**Calculated effective electron mass and elastic constant C44 for crystals that contain tellurium**

The following table holds calculated values of the effective electron mass and elastic constant C44 for 7 crystals that contain tellurium. The calculations were done with PBE+D3(BJ) in GPAW 26.7.0.

```
crystal,electron mass (mₑ),C44 (GPa)
GaIn3TeSe3 (P3m1),0.068,9.3
CdTe (wurtzite),0.067,10.5
Li5GaTeN2 (P4/mmm),0.196,11.8
LaInTe3 (P3m1),0.393,12.4
LaAlTe3 (P3m1),0.172,12.8
LaGaTe3 (P3m1),0.637,14.6
MoTeSe (P6_3mc),0.491,27.2
```

The elastic constant C44 ranges from 9.3 GPa for GaIn3TeSe3 to 27.2 GPa for MoTeSe. The elastic constant C44 and the effective electron mass broadly rise together: the crystals with a higher elastic constant C44 mostly have a larger effective electron mass. An exception is seen with CdTe and GaIn3TeSe3: CdTe has the higher elastic constant C44 (10.5 GPa against 9.3 GPa), yet its effective electron mass (0.067 mₑ) is smaller than that of GaIn3TeSe3 (0.068 mₑ). When one element is exchanged for heavier members of the same group, as in LaAlTe3 12.8 GPa, LaGaTe3 14.6 GPa, LaInTe3 12.4 GPa, the elastic constant C44 does not rise or fall throughout.